The density, band gap and mean nearest-neighbour distance of crystals of space group R3m that contain oxygen

The table below lists the density, band gap and mean nearest-neighbour distance of 9 crystals of space group R3m that contain oxygen, as calculated with r2SCAN in VASP 6.6.1.

| crystal | density (g/cm³) | band gap (eV) | mean nearest-neighbour distance (Å) |
|---|---|---|---|
| NaHO | 2.28 | 4.4 | 1.3692 |
| ZnAl3GaCdO8 | 5.29 | 3.5 | 1.9413 |
| MgFe4NiO8 | 4.83 | 0.7 | 1.9545 |
| Ti3ZnCdO8 | 4.77 | 2.4 | 1.9661 |
| Sc2CdO4 | 4.71 | 2.7 | 2.0938 |
| SrTiO3 | 5.08 | 2.3 | 2.0948 |
| TiNbPb2O6 | 8.41 | 0.0 | 2.1205 |
| Sn4SeSO6 | 5.61 | 2.1 | 2.1899 |
| SnPbO2 | 8.15 | 1.5 | 2.1985 |

No crystal in the table exceeded SnPbO2 in mean nearest-neighbour distance (2.1985 Å), and none fell below NaHO (1.3692 Å). Crystals with a higher density tended to have a larger mean nearest-neighbour distance as well. This tendency did not hold for ZnAl3GaCdO8 and Sc2CdO4. Although ZnAl3GaCdO8 had the higher density (5.29 g/cm³ against 4.71 g/cm³), its mean nearest-neighbour distance of 1.9413 Å was smaller than the 2.0938 Å of Sc2CdO4.